The table lists mean nearest-neighbour distance, density of states near the Fermi level and maximum atomic spin moment for 10 films with (001) faces. All values were calculated at the PBEsol level with VASP.

```
crystal,crystal structure,film,mean nearest-neighbour distance (Å),DOS within 0.2 eV of the Fermi level (states/eV per atom),max. spin moment of an atom (μB)
Ni2Pt(001),P2/m,12.5 Å,2.5003,1.67,0.8
Co2Pd3(001),–,"10 Å, Co at the surface",2.5560,1.31,2.1
Co2PdPt(001),–,"9 Å, Pd at the surface",2.5127,1.30,1.9
Fe(001),bcc,12.6 Å,2.4037,1.19,2.9
Co3Cu2(001),C2/m,11.8 Å,2.3977,1.05,1.7
MnFeNi2(001),–,"8 Å, Mn at the surface",2.4105,0.88,3.6
Al2NiPt3(001),–,"7 Å, Ni at the surface",2.5077,0.81,0.2
CrGe(001),P2_13,4.7 Å,2.2618,0.76,0.0
LiFeO2(001),I4_1/amd,4.1 Å,1.9958,0.37,3.5
VO2(001),P4_2/mnm,4.2 Å,1.8005,0.36,0.8
```

A higher density of states near the Fermi level mostly goes with a larger mean nearest-neighbour distance. Fe(001) departs from the tendency relative to Al2NiPt3(001): density of states near the Fermi level 1.19 states/eV per atom against 0.81 states/eV per atom, mean nearest-neighbour distance 2.4037 Å against 2.5077 Å. Its mean nearest-neighbour distance is thus smaller although its density of states near the Fermi level is higher. For the 3 entries that contain platinum, the mean density of states near the Fermi level is 1.26 states/eV per atom. It is 0.85 states/eV per atom for all other entries.